# Point defects in crystals that contain tellurium: defect formation energy and gap between filled and empty levels

The table lists the defect formation energy and gap between filled and empty levels of 14 point defects in crystals that contain tellurium, calculated with PBEsol in the unnamed plane-wave code.

| crystal | crystal structure | defect | defect formation energy (eV) | gap between filled and empty levels (eV) |
|---|---|---|---|---|
| WTe2 | – | W-on-Te antisite, sheet, cell of 36 atoms | 4.615 | 0.00 |
| Zn4TeSe2S | I-42m | Ar interstitial, cell of 33 atoms | 3.665 | 0.86 |
| Zn6TeSeS4 | P3m1 | Te-on-Zn antisite (site 4 of 6), cell of 36 atoms | 3.354 | 0.43 |
| Pb4TeSe3 | Cmmm | Pb interstitial, cell of 33 atoms | 2.465 | 0.00 |
| MgHgTeSe | R3m | Se vacancy, cell of 27 atoms | 2.303 | 0.61 |
| ZnIn2Te4 | I-4 | In vacancy (site 2 of 2), cell of 34 atoms | 2.260 | 0.13 |
| Hg4TeS3 | P-43m | Hg vacancy, cell of 31 atoms | 1.790 | 0.00 |
| KAgTe | P4/nmm | Te-on-Ag antisite, cell of 24 atoms | 1.554 | 0.00 |
| Ge3Sn3Te5S | P1 | S-on-Sn antisite (next to 2 S and 4 Te), cell of 24 atoms | 1.326 | 0.00 |
| CuAgHgGeTe4 | I-4 | Te-on-Ge antisite, cell of 32 atoms | 1.307 | 0.00 |
| RbTlTe | Pnma | Tl interstitial, cell of 25 atoms | 1.076 | 0.00 |
| GeSn4Te2S3 | Cm | Sn vacancy (site 3 of 4), cell of 29 atoms | 0.674 | 0.00 |
| GeSb2Te4 | – | Te-on-Ge antisite, sheet, cell of 28 atoms | 0.673 | 0.27 |
| MnTe | Cmc2_1 | N interstitial, cell of 33 atoms | 0.009 | 0.52 |

The defect formation energy is highest for the W-on-Te antisite in WTe2 and lowest for the N interstitial in MnTe. The gap between filled and empty levels does not follow the defect formation energy in any clear way here. The Se vacancy in MgHgTeSe and the In vacancy in ZnIn2Te4 have nearly the same defect formation energy, 2.303 eV and 2.260 eV, but their gap between filled and empty levels differs clearly, 0.61 eV against 0.13 eV. The defects carry no charge. Their energies are referenced to the pure elements, with which atoms are exchanged.